Calculated density of states near the Fermi level, density and mean nearest-neighbour distance of crystals that contain silicon

Below are the density of states near the Fermi level, density and mean nearest-neighbour distance of 14 crystals that contain silicon. All values come from calculations with r2SCAN in VASP.

```
crystal	DOS within 0.2 eV of the Fermi level (states/eV per atom)	density (g/cm³)	mean nearest-neighbour distance (Å)
SiPb2 (Imm2)	0.168	7.308	2.7387
Mo3Si4Ge2 (Fmm2)	0.077	7.224	2.5956
Ni3WSi3Ge (Pm)	0.407	8.260	2.3489
TiTaSi2 (Pmm2)	0.371	7.742	2.6575
ZrTaMo2Si4 (Pmm2)	0.526	7.559	2.5413
SrSi2 (R-3m)	0.158	3.293	2.6751
ZrTa3Si3Ge (Pm)	0.489	10.257	2.5301
Ni2Pd2SiGe3 (Pm)	0.345	8.300	2.3696
Ti2TaPd3Si3 (Amm2)	0.440	8.448	2.4992
MnPtSi (half-Heusler)	0.470	9.335	2.5234
Ti2WSi2Ge4 (C2)	0.281	7.769	2.5926
SrHg2Si2 (I4/mmm)	0.184	7.919	2.7271
Si5GeC2 (Cmm2)	0.065	3.260	2.0739
LiSi (Immm)	0.162	1.523	2.3877
```

- Taken over the whole table, a higher density of states near the Fermi level is mostly found together with a higher density.
- An exception is Ni2Pd2SiGe3 against ZrTaMo2Si4: Ni2Pd2SiGe3 has the higher density of the two (8.300 g/cm³ against 7.559 g/cm³), yet its density of states near the Fermi level of 0.345 states/eV per atom is lower than that of ZrTaMo2Si4 (0.526 states/eV per atom).
- At 0.526 states/eV per atom, the density of states near the Fermi level of ZrTaMo2Si4 is the highest in the set. That of Si5GeC2, 0.065 states/eV per atom, is the lowest.